### Maximum zone-centre phonon frequency without LO shift, Fermi velocity, density of states near the Fermi level and minimum optical phonon frequency across crystals that contain lanthanum

The table lists 8 crystals that contain lanthanum with their maximum zone-centre phonon frequency without LO shift, Fermi velocity, density of states near the Fermi level and minimum optical phonon frequency. I calculated all values with r2SCAN in the unnamed plane-wave code.

```
crystal  structure  max. phonon at Γ, no LO shift (cm⁻¹)  mean Fermi velocity (×10⁵ m/s)  DOS within 0.2 eV of the Fermi level (states/eV per atom)  min. optical phonon at Γ (cm⁻¹)
LaH2      fluorite                                 961.3                           5.327                                                        0.3                            807.3
LaInCu2    Heusler                                 151.4                           5.865                                                        0.4                             78.9
LaB2        I4/mmm                                1121.1                           5.656                                                        0.5                            124.2
LaAg2       P6/mmm                                 148.6                           4.519                                                        0.8                             74.6
LaSi          Cmcm                                 305.2                           3.306                                                        0.8                            108.7
La2CuAu     P4/mmm                                 112.2                           4.598                                                        0.8                             60.0
La2CuPd     P4/mmm                                 115.4                           4.401                                                        0.9                             47.5
LaTiPt2    Heusler                                 155.6                           3.557                                                        1.0                             32.9
```

The highest minimum optical phonon frequency in the table belongs to LaH2, at 807.3 cm⁻¹, and the lowest to LaTiPt2, at 32.9 cm⁻¹. The density of states near the Fermi level and the minimum optical phonon frequency tend to move in opposite directions in this table. LaB2 and LaInCu2 do not fit the tendency. With 0.5 states/eV per atom against 0.4 states/eV per atom, LaB2 has the higher density of states near the Fermi level, while its minimum optical phonon frequency of 124.2 cm⁻¹ is higher than the 78.9 cm⁻¹ of LaInCu2.